Here you find calculated minimum direct gap and refractive index at 193 nm for 8 crystals of space group Cm. The method is r2SCAN, and the program is VASP.

```
crystal    minimum direct gap (eV)  refractive index at 193 nm
CaNbVO6                        2.9                       2.016
BaSrP2O6                       1.1                       1.804
YScC3N6                        2.6                       1.970
LuScC3N6                       2.6                       2.000
BaSrSb2O6                      2.0                       2.278
BaSrBi2O6                      1.3                       2.147
ScInC3N6                       2.3                       1.995
BaSrAs2O6                      2.2                       2.138
```

The refractive index at 193 nm is highest for BaSrSb2O6 (2.278) and lowest for BaSrP2O6 (1.804). In this table, refractive index at 193 nm and minimum direct gap show no clear relation. Similar refractive index at 193 nm does not mean similar minimum direct gap. BaSrBi2O6 has 2.147 and BaSrAs2O6 has 2.138. But the minimum direct gap is 1.3 eV for BaSrBi2O6 and 2.2 eV for BaSrAs2O6. Going down a group gives this series: BaSrP2O6 1.804, BaSrAs2O6 2.138, BaSrSb2O6 2.278, BaSrBi2O6 2.147. The refractive index at 193 nm shows no steady rise or fall.